# Calculated net spin moment per atom and c-axis product of resistivity and mean free path of crystals of three elements

Below are the net spin moment per atom and c-axis product of resistivity and mean free path of 8 crystals of three elements, all calculated in VASP 6.6.1 at the PBEsol level.

```
crystal,structure,net moment per atom (μB),c-axis product of resistivity and mean free path (×10⁻¹⁶ Ω m²)
LiTiTe2,P-3m1,0.113,64.715
Co2CuAg,P-6m2,0.810,11.692
Co2NiAg,R3m,0.965,11.639
Co2PtSi3,P4/mmm,0.136,10.991
FeCuPt2,P4/mmm,0.990,8.238
TiV2Fe3,P-3m1,0.249,7.723
FeCo2Pd,P4/mmm,1.607,6.683
Co2AgIr,P4/mmm,1.128,6.005
```

The c-axis product of resistivity and mean free path mostly falls as the net spin moment per atom rises: a larger net spin moment per atom tends to come with a smaller c-axis product of resistivity and mean free path. The trend fails for Co2CuAg against Co2PtSi3. With the larger net spin moment per atom (0.810 μB against 0.136 μB), Co2CuAg has the larger c-axis product of resistivity and mean free path (11.692 ×10⁻¹⁶ Ω m² against 10.991 ×10⁻¹⁶ Ω m²). A further exception concerns Co2NiAg and TiV2Fe3. Although the net spin moment per atom of Co2NiAg is larger (0.965 μB against 0.249 μB), its c-axis product of resistivity and mean free path is larger (11.639 ×10⁻¹⁶ Ω m² against 7.723 ×10⁻¹⁶ Ω m²). The largest c-axis product of resistivity and mean free path belongs to LiTiTe2 (64.715 ×10⁻¹⁶ Ω m²), the smallest to Co2AgIr (6.005 ×10⁻¹⁶ Ω m²).